Calculations with r2SCAN in VASP 6.6.1 give the minimum direct gap, mean nearest-neighbour distance and density of the 16 crystals of three elements listed below. The mean atomic mass in the table follows from the formula alone and needs no calculation.

| crystal | structure | minimum direct gap (eV) | mean nearest-neighbour distance (Å) | mean atomic mass (u) | density (g/cm³) |
|---|---|---|---|---|---|
| CaGeO3 | R-3c | 3.50 | 1.8338 | 32.1 | 3.7 |
| Pb3As2O8 | C2 | 3.92 | 1.8667 | 69.2 | 7.5 |
| Al5InN6 | P31m | 3.64 | 1.9045 | 27.8 | 4.1 |
| ScTaO4 | I4_1md | 3.97 | 1.9833 | 48.3 | 6.7 |
| MgCd3O4 | Amm2 | 0.72 | 2.0761 | 53.2 | 5.6 |
| TaAgN2 | R-3m | 1.48 | 2.0975 | 79.2 | 9.8 |
| RbTaN2 | R-3m | 2.10 | 2.3232 | 73.6 | 8.4 |
| CuInS2 | I-42d | 0.39 | 2.3556 | 60.6 | 4.7 |
| Al7GaAs8 | P-4m2 | 1.79 | 2.4565 | 53.6 | 3.9 |
| Mg5Se2S3 | R3m | 3.41 | 2.4763 | 37.6 | 2.6 |
| Be4HgTe5 | I-4 | 2.53 | 2.4905 | 87.5 | 5.9 |
| SrSnS3 | P6_3mc | 0.59 | 2.6355 | 60.5 | 3.9 |
| CdPbSe2 | P6_3mc | 1.63 | 2.7226 | 119.4 | 6.5 |
| InAlSb2 | P-4m2 | 0.93 | 2.7263 | 96.3 | 5.0 |
| InTlS2 | R-3m | 1.62 | 2.7950 | 95.8 | 6.6 |
| ZnPbTe2 | I4/mcm | 0.35 | 2.8818 | 131.9 | 7.7 |

The mean nearest-neighbour distance ranges from 1.8338 Å for CaGeO3 to 2.8818 Å for ZnPbTe2. The mean atomic mass and the mean nearest-neighbour distance tend to rise together: a higher mean atomic mass usually comes with a larger mean nearest-neighbour distance. Compare Pb3As2O8 with Mg5Se2S3: a higher mean atomic mass for Pb3As2O8 (69.2 u against 37.6 u) comes with a smaller mean nearest-neighbour distance (1.8667 Å against 2.4763 Å).